# Density and band gap of crystals that contain cadmium

Each row gives density and band gap for one of 9 crystals that contain cadmium. The values come from vdW-DF calculations in SIESTA.

```
crystal           density (g/cm³)  band gap (eV)
MgCdS2 (P3m1)               3.284           1.99
MgCdSe2 (P3m1)              4.170           1.36
CdGe2Br6 (P-3m1)            4.293           2.44
MgCdTe2 (P3m1)              4.464           1.27
Cd5TeSeS3 (Imm2)            4.838           0.41
ZrCdSeC (P3m1)              4.987           0.94
CdO (P4_2/mnm)              5.776           0.00
CdHgSeS (P3m1)              6.053           0.00
CdIr4 (R-3m)               18.372           0.00
```

For CdIr4 the density is 18.372 g/cm³, the highest value here. For MgCdS2 it is 3.284 g/cm³, the lowest value. Where the band gap is larger, the density is mostly lower.

An exception: CdGe2Br6 has a larger band gap than MgCdS2 (2.44 eV against 1.99 eV), yet its density of 4.293 g/cm³ is higher than the 3.284 g/cm³ of MgCdS2. The density grows at each step down the group in the series MgCdS2 3.284 g/cm³, MgCdSe2 4.170 g/cm³, MgCdTe2 4.464 g/cm³.